## Computed density of states near the Fermi level and degree of spin polarisation near the Fermi level of crystals of space group P4/mmm that contain ruthenium

The table contains 12 crystals of space group P4/mmm that contain ruthenium together with their density of states near the Fermi level and degree of spin polarisation near the Fermi level, which were calculated with PBE in SIESTA. For the geometry, structures that had previously been relaxed with PBEsol were used. The mean atomic mass in the table was not a result of the calculations but followed directly from the formula of each crystal.

```
crystal    mean atomic mass (u)  DOS within 0.2 eV of the Fermi level (states/eV per atom)  degree of spin polarisation (%)
Sr2RuPbO6                  58.0                                                        0.3                            74.21
CoRuBi2O6                  67.4                                                        0.7                            45.56
V2FeRu                     64.7                                                        1.2                            42.38
Ba2RuPbO6                  67.9                                                        0.2                            36.52
Co4NiRu5                   80.0                                                        1.6                            36.50
CoRu                       80.0                                                        1.4                            13.33
TiRuBi2O6                  66.3                                                        0.5                            11.55
KLaRu2O6                   47.6                                                        0.7                            11.48
Ba2RuSnO6                  59.0                                                        0.4                            10.56
BaRu2Sb2S                 102.5                                                        0.8                             9.54
Sr2NbRuO6                  46.5                                                        0.3                             3.26
Co2IrRu                   102.8                                                        1.2                             3.17
```

Within this set of crystals, degree of spin polarisation near the Fermi level and mean atomic mass showed no clear connection.